Below are 13 point defects in crystals that contain indium. For each, the distance to the site's neighbours and change in volume per atom were calculated with SevenNet-0, using SevenNet 0.13.0.

```
crystal     crystal structure                      defect  mean distance to neighbours (Å)  change in volume (%)
AlGaInN3                 P3m1  Ge-doped, cell of 24 atoms                           1.9714                   1.1
GaInAg2O4               P-6m2                     4.17% N                           2.0542                   0.4
AlInO3                    R3c  Pb-doped, cell of 40 atoms                           2.3144                   0.8
Sc3In2N5                 R-3m                       20% C                           2.3171                   2.4
AlIn5P6                 P-4m2   O-doped, cell of 24 atoms                           2.3172                  -2.8
GaInCu2O4               P-3m1  Pb-doped, cell of 32 atoms                           2.3747                   6.1
Al2GaIn4P7                R3m                    8.33% Zn                           2.4014                  -1.2
Ga3InAs4                P-43m  Zn-doped, cell of 32 atoms                           2.5034                   0.0
In3SbAsN                 P3m1  Si-doped, cell of 24 atoms                           2.5644                  -0.3
Al2InAsP2                P3m1                      25% Se                           2.6325                   3.9
InAs                 wurtzite  Mg-doped, cell of 48 atoms                           2.6341                  -0.4
In3Sb2P                  P3m1  Te-doped, cell of 24 atoms                           2.9496                   1.0
In3Pd2                  P-3m1  Ag-doped, cell of 30 atoms                           2.9884                   0.8
```

Among these crystals, the change in volume per atom of Pb-doped GaInCu2O4 is largest, namely 6.1 %. That of O-doped AlIn5P6 is smallest, namely -2.8 %. For these crystals, the distance to the site's neighbours and the change in volume per atom appear to be unrelated. Of the crystals listed, 3 contain oxygen. Their mean change in volume per atom is 2.4 %. The mean for the remainder is 0.5 %.